Below are calculated values of substitution energy and density of states near the Fermi level for 12 aluminium-doped crystals that contain silicon. The calculations used PBEsol in the unnamed plane-wave code.

```
crystal      crystal structure                      defect  substitution energy (eV)  DOS within 0.4 eV of the Fermi level (states/eV per atom)
CoPdSi                   P-62m  Al-doped, cell of 27 atoms                     0.986                                                      0.809
Sr2Ni2SiGe                Pmm2  Al-doped, cell of 24 atoms                     0.888                                                      0.791
WMoSi2C4                  P3m1  Al-doped, cell of 32 atoms                     0.831                                                      0.394
LaSi                      Pnma  Al-doped, cell of 32 atoms                     0.787                                                      0.828
W2Mo3Si3                  Ibam  Al-doped, cell of 32 atoms                     0.723                                                      0.577
Si11Pb                    P3m1  Al-doped, cell of 48 atoms                     0.514                                                      0.096
Si5Sn                    P-3m1  Al-doped, cell of 36 atoms                     0.390                                                      0.115
NiSi                      Pnma  Al-doped, cell of 32 atoms                     0.076                                                      0.257
WSiGe                     I4mm  Al-doped, cell of 27 atoms                     0.046                                                      0.214
CoNi2Si6                  Immm  Al-doped, cell of 36 atoms                    -0.239                                                      0.173
Ni6Pt2Si3Ge                 Pm  Al-doped, cell of 24 atoms                    -0.434                                                      0.383
Si5Sn3                      P1  Al-doped, cell of 32 atoms                    -0.447                                                      0.147
```

Where the density of states near the Fermi level is higher, the substitution energy is mostly higher too. Al-doped Ni6Pt2Si3Ge and Al-doped Si11Pb do not fit the tendency. The density of states near the Fermi level is 0.383 states/eV per atom for Al-doped Ni6Pt2Si3Ge and 0.096 states/eV per atom for Al-doped Si11Pb. The substitution energy is -0.434 eV for Al-doped Ni6Pt2Si3Ge and 0.514 eV for Al-doped Si11Pb, so the substitution energy of Al-doped Ni6Pt2Si3Ge is lower. Of all entries, Al-doped CoPdSi shows the highest substitution energy (0.986 eV). The lowest substitution energy belongs to Al-doped Si5Sn3 (-0.447 eV).

All defects here carry no charge. Atoms are exchanged with the pure elements in computing their energies.